Density, mean nearest-neighbour distance and formation energy of crystals that contain aluminium

We calculated density, mean nearest-neighbour distance and formation energy for 20 crystals that contain aluminium. The method was r2SCAN, and the program was VASP. The mean atomic mass is not a result of the calculations. It follows from the formula.

```
crystal        structure  density (g/cm³)  mean nearest-neighbour distance (Å)  mean atomic mass (u)  formation energy (eV/atom)
AlGa4As3N2           R3m              5.2                                2.171                 55.87                      −0.306
Al2Ga3In5Sb10         Pm              5.3                                2.716                102.74                      −0.221
AlIrMo6             Pm-3             10.8                                2.534                 99.36                      −0.177
AlAs           NiAs type              4.7                                2.624                 50.95                      −0.315
Al5InAs5P             Pm              3.9                                2.443                 54.61                      −0.591
AlCu           NiAs type              5.0                                2.487                 45.26                      −0.013
MnAl2Re3            Amm2             13.6                                2.570                111.26                      −0.212
AlInB2N4            P3m1              4.9                                1.673                 27.43                      −0.507
Ti2TaNbAl12         Pmmm              4.6                                2.703                 43.34                      −0.434
Sc3AlB2N6             Cm              3.5                                1.723                 22.29                      −1.258
Al3Ga3As2PN3        P31m              4.4                                2.050                 42.75                      −0.415
Hf3NbAl12          Im-3m              6.0                                2.847                 59.51                      −0.378
Al12CuIr3           Pmm2              6.6                                2.486                 60.25                      −0.542
Mg4ScAlO7       P6_3/mmc              3.2                                1.941                 21.63                      −3.203
YAl2InN4            P2/m              6.0                                2.142                 39.21                      −1.051
AlSbAs2           Pmn2_1              4.3                                2.502                 74.65                      −0.229
AlSb2AsP2           P3m1              3.7                                2.505                 67.90                      −0.065
AlIn2P3             P3m1              4.1                                2.454                 58.26                      −0.469
Al3In3Sb2N4         P3m1              5.5                                2.228                 60.41                      −0.161
Al6CuPt           P4/mmm              5.9                                2.671                 52.56                      −0.325
```

Sorting by the mean atomic mass roughly sorts the crystals by the formation energy as well, in the same direction. One exception involves Al12CuIr3 and AlCu. Of the two, Al12CuIr3 has the higher mean atomic mass, 60.25 u to 45.26 u. Its formation energy, at −0.542 eV/atom, is lower than the −0.013 eV/atom of AlCu. AlCu has the highest formation energy in the table, at −0.013 eV/atom. Mg4ScAlO7 has the lowest, at −3.203 eV/atom.